Crystals of four elements and their net spin moment per atom and mean nearest-neighbour distance

Calculations with PBE in VASP provide the net spin moment per atom and mean nearest-neighbour distance of 9 crystals of four elements, which are given in the table below.

\begin{tabular}{lrr}
\hline
crystal & net moment per atom (μB) & mean nearest-neighbour distance (Å) \\
\hline
Fe2Co2NiPd (P4/mmm) & 1.67 & 2.4537 \\
VInSnC (P3m1) & 0.17 & 2.1631 \\
La2AlNiO6 (P4/mmm) & 0.02 & 2.0618 \\
NaZr2CoCl11 (C2/m) & 0.20 & 2.4943 \\
VInAsN (P3m1) & 0.26 & 2.2635 \\
MnGaNiPt (F-43m) & 1.04 & 2.6156 \\
Mn2NiCuSb2 (R3m) & 1.46 & 2.5705 \\
Li2MnFeO4 (P2) & 0.00 & 2.0015 \\
YMn6Ge5Sn (P-6m2) & 0.91 & 2.5789 \\
\hline
\end{tabular}

The mean nearest-neighbour distance is largest for MnGaNiPt, at 2.6156 Å, and smallest for Li2MnFeO4, at 2.0015 Å. As the mean nearest-neighbour distance increases, the net spin moment per atom mostly increases too. Compare YMn6Ge5Sn with Fe2Co2NiPd. The mean nearest-neighbour distance is larger for YMn6Ge5Sn (2.5789 Å, against 2.4537 Å), while the net spin moment per atom of YMn6Ge5Sn is smaller (0.91 μB, against 1.67 μB).